**Crystals of four elements, calculated Debye temperature and estimated Vickers hardness**

This memo covers 17 crystals of four elements. Their Debye temperature and estimated Vickers hardness were calculated with UPET 0.3.1 using PET-OMat-S, and the results are tabulated below.

| crystal | elastic Debye temperature (K) | estimated Vickers hardness (GPa) |
|---|---|---|
| AlIn3SbAs3 (R3m) | 234.9 | 3.64 |
| In4SbAsP2 (P-4m2) | 237.6 | 3.73 |
| Ga4InSb2As3 (Imm2) | 258.3 | 4.37 |
| In2BSbAs2 (Imm2) | 271.9 | 4.92 |
| Ga3In3As5P (Pmm2) | 272.3 | 4.57 |
| Al2In4As5P (P1) | 280.7 | 4.61 |
| Ga2InSbP2 (Imm2) | 283.3 | 4.55 |
| AlGa5Sb2As4 (P1) | 297.5 | 5.29 |
| Al2InSbP2 (I-4m2) | 330.9 | 4.99 |
| Al4SbAs2P (Pm) | 364.9 | 5.39 |
| Al7Sb2As2P3 (R3m) | 377.3 | 5.44 |
| AlGa2As2N (I-4m2) | 384.9 | 6.99 |
| Al2GaAs2P (Cm) | 391.1 | 6.30 |
| AlGa2As2N (Imm2) | 397.1 | 7.50 |
| InB2AsP2 (P3m1) | 435.0 | 7.73 |
| Al4GaIn7N12 (P3m1) | 483.0 | 10.60 |
| AlGa2B3N6 (P31m) | 846.1 | 18.77 |

The data suggest that the estimated Vickers hardness is generally higher for crystals with a higher Debye temperature. This does not hold for every pair. Ga2InSbP2 has the higher Debye temperature (283.3 K against 271.9 K for In2BSbAs2), yet its estimated Vickers hardness is lower: 4.55 GPa against 4.92 GPa.